I calculated the effective electron mass, minimum direct gap and minimum optical phonon frequency of 9 crystals that contain iodine with PBEsol, using VASP, and the values are collected below.

```
crystal           structure  electron mass (mₑ)  minimum direct gap (eV)  min. optical phonon at Γ (cm⁻¹)
RbLuAsI                 R3m                 0.7                     1.99                               58
TlAg2I3                Cmcm                 0.2                     2.02                               19
In3IBr2               P-6m2                 0.2                     0.72                               37
CsTlICl                P4mm                 0.4                     2.46                               21
Cu2IBr                  R3m                 0.1                     0.57                               33
K3IO                  Pm-3m                 0.3                     1.08                               68
RbNa2BiI6             Fm-3m                 0.5                     2.46                              −78
TlPbI3     cubic perovskite                 0.1                     1.08                              −42
SrICl          half-Heusler                 0.6                     4.09                               95
```

Most crystals with a larger minimum direct gap also have a larger effective electron mass. This does not hold for CsTlICl and RbLuAsI. With 2.46 eV against 1.99 eV, CsTlICl has the larger minimum direct gap, yet its effective electron mass is smaller: 0.4 mₑ against 0.7 mₑ. RbLuAsI and TlAg2I3 have nearly the same minimum direct gap (1.99 eV and 2.02 eV) but clearly different effective electron masses (0.7 mₑ and 0.2 mₑ). At the top of the range in minimum direct gap is SrICl with 4.09 eV, at the bottom Cu2IBr with 0.57 eV. I list imaginary phonon frequencies as negative numbers in the table. Any such value means the structure is not stable as given.